**Computed effective hole mass, band gap and volume per atom for crystals of space group Pmm2**

We report here the effective hole mass, band gap and volume per atom of 8 crystals of space group Pmm2, as calculated at the LDA level in CP2K. The densities reported here are likely to be slightly high, since LDA usually gives volumes slightly smaller than measured.

| crystal | hole mass (mₑ) | band gap (eV) | volume per atom (Å³) |
|---|---|---|---|
| Ga2In2AsP3 | 0.11 | 0.49 | 22.8 |
| Al4BiSb3 | 0.15 | 1.00 | 28.9 |
| Al2GaBAs4 | 0.20 | 0.70 | 19.9 |
| Al6AsP5 | 0.42 | 1.25 | 20.4 |
| Y2AlGaN4 | 0.51 | 1.11 | 13.2 |
| ZnSn3O4 | 0.59 | 0.42 | 16.7 |
| Ga2B2AsN3 | 1.07 | 1.09 | 13.5 |
| ZnCd2SnO4 | 3.96 | 0.86 | 15.0 |

For the crystals in the table, the band gap and the volume per atom appear to be unrelated. Separating the table into the 4 crystals that contain aluminium and the others gives mean band gaps of 1.02 eV and 0.71 eV respectively. Al6AsP5 shows the largest band gap (1.25 eV) and ZnSn3O4 the smallest (0.42 eV).